Listed here are density of states near the Fermi level and Fermi velocity for 7 crystals of space group Fm-3m. They were obtained from calculations with FLEUR MaX-R8.1 at the PW91 level. Geometry relaxation had been carried out with PBEsol and was not repeated here. Unlike the other columns, the mean atomic mass is obtained from the formula and not computed.

\begin{tabular}{lrrr}
\hline
crystal & DOS within 0.2 eV of the Fermi level (states/eV per atom) & mean atomic mass (u) & mean Fermi velocity (×10⁵ m/s) \\
\hline
TaNb3 & 1.469 & 115 & 5.314 \\
Fe3Sn & 0.855 & 72 & 3.322 \\
Ni3Sn & 0.673 & 74 & 4.861 \\
Ge3Sn & 0.524 & 84 & 12.217 \\
Cu3Bi & 0.339 & 100 & 7.888 \\
Ag3Sn & 0.221 & 111 & 11.550 \\
Cu3Sn & 0.211 & 77 & 12.438 \\
\hline
\end{tabular}

The density of states near the Fermi level and the Fermi velocity broadly move in opposite directions: a higher density of states near the Fermi level usually comes with a lower Fermi velocity. TaNb3 and Fe3Sn do not follow this tendency. TaNb3 has the higher density of states near the Fermi level (1.469 states/eV per atom against 0.855 states/eV per atom), but its Fermi velocity (5.314 ×10⁵ m/s) is higher than that of Fe3Sn (3.322 ×10⁵ m/s). At the upper end of the Fermi velocity range is Cu3Sn with 12.438 ×10⁵ m/s. At the lower end is Fe3Sn with 3.322 ×10⁵ m/s.